## Crystals of space group R-3m, calculated minimum optical phonon frequency, maximum zone-centre phonon frequency without LO shift, Young's modulus and volume per atom

We calculated the minimum optical phonon frequency, maximum zone-centre phonon frequency without LO shift, Young's modulus and volume per atom of 14 crystals of space group R-3m with PET-MAD-S 1.6, using UPET. The results are collected in the table.

| crystal | min. optical phonon at Γ (cm⁻¹) | max. phonon at Γ, no LO shift (cm⁻¹) | Young's modulus (GPa) | volume per atom (Å³) |
|---|---|---|---|---|
| GeSnS2 | -107 | 223.8 | 83 | 22.28 |
| Hf3Si3N8 | -80 | 879.3 | 395 | 10.73 |
| ZnSnSe2 | -62 | 162.4 | 61 | 22.67 |
| Mg6As3P | -40 | 374.1 | 95 | 22.89 |
| Li4AgBr5 | 38 | 350.0 | 44 | 21.28 |
| AlGaAu | 46 | 261.1 | 74 | 18.53 |
| K4BrCl3 | 54 | 195.1 | 27 | 32.26 |
| CdSn2As2 | 60 | 179.2 | 42 | 24.77 |
| Zr2Mo2C3N | 75 | 638.0 | 291 | 11.57 |
| Zr2Hf2AsC3 | 80 | 603.8 | 317 | 14.45 |
| La2PN | 84 | 347.1 | 121 | 22.00 |
| Hf3MoC4 | 88 | 681.4 | 413 | 11.81 |
| ScAl2GaN4 | 129 | 797.8 | 417 | 9.25 |
| V2GaC | 134 | 699.4 | 252 | 11.87 |

Crystals with a larger volume per atom mostly had a lower Young's modulus, though not in every case. An exception to this was found in Mg6As3P compared with Li4AgBr5: 22.89 Å³ against 21.28 Å³ for the volume per atom, which is larger for Mg6As3P, but 95 GPa against 44 GPa for the Young's modulus, which is higher for Mg6As3P. The highest Young's modulus in the table was found for ScAl2GaN4, at 417 GPa. The lowest Young's modulus was that of K4BrCl3, at 27 GPa. Taking only the 3 crystals that contain hafnium gave a mean Young's modulus of 375 GPa. The other crystals averaged 137 GPa. In the phonon table, negative frequencies stood for imaginary ones, which meant that the structure was not stable in this form. The calculations did not establish that every crystal here can be made. Several are so far only on paper.